For 7 crystals that contain oxygen, the table gives the Poisson's ratio and elastic constant C13 as calculated with revPBE using SIESTA 5.4.2.

| crystal | structure | Poisson's ratio | C13 (GPa) |
|---|---|---|---|
| LiBiO3 | R-3 | 0.33 | 13.8 |
| SnCO4 | I-4 | 0.30 | 36.8 |
| ReWO6 | P4/mmm | 0.28 | 47.2 |
| CrWO6 | P4/mmm | 0.27 | 54.9 |
| ScAlAg2O4 | P-3m1 | 0.35 | 61.5 |
| ScGaO3 | R32 | 0.31 | 105.1 |
| ZrO2 | rutile | 0.29 | 137.8 |

Of the crystals listed, ScAlAg2O4 has the highest Poisson's ratio, at 0.35, and CrWO6 the lowest, at 0.27. Across these crystals, the elastic constant C13 gives no clear guide to the Poisson's ratio.